## Calculated volume per atom and formation energy of crystals that contain titanium

Listed here are 13 crystals that contain titanium together with their volume per atom and formation energy, which were computed with PET-OMat-S using UPET. The mean atomic mass needs no calculation of the crystal and is obtained from the formula alone.

```
crystal     structure  volume per atom (Å³)  formation energy (eV/atom)  mean atomic mass (u)
TiCrS4           Cmmm                18.627                     −0.7965                  38.0
Hf3TiMo8        P-4m2                17.785                     −0.1154                 112.6
TiTaAg2          P2/m                17.500                      0.2226                 111.1
TiAu             Pmma                17.115                     −0.4121                 122.4
Ti2TaGe3         P2/c                16.903                     −0.2545                  82.4
TiSi        rock salt                16.514                     −0.4403                  38.0
Ti2W3            C2/m                16.178                     −0.0483                 129.5
HfTi3Si4           Pm                15.546                     −0.7689                  54.3
Ti3Ru2Mo       P4/mmm                15.015                     −0.5242                  73.6
Ti3NiSi4           Pm                14.221                     −0.5394                  39.3
Ti3Ga2Cu3B       Amm2                13.751                     −0.1625                  53.8
TiFeCoPt         P4mm                13.564                     −0.3655                  89.4
TiMo3N4         Pm-3m                10.020                     −0.5256                  49.0
```

The volume per atom ranges from 10.020 Å³ for TiMo3N4 up to 18.627 Å³ for TiCrS4. Within this set, knowing the volume per atom of a crystal says little about its mean atomic mass. TiAu and Ti2TaGe3 have nearly the same volume per atom, 17.115 Å³ and 16.903 Å³, but clearly different values of the mean atomic mass, 122.4 u and 82.4 u.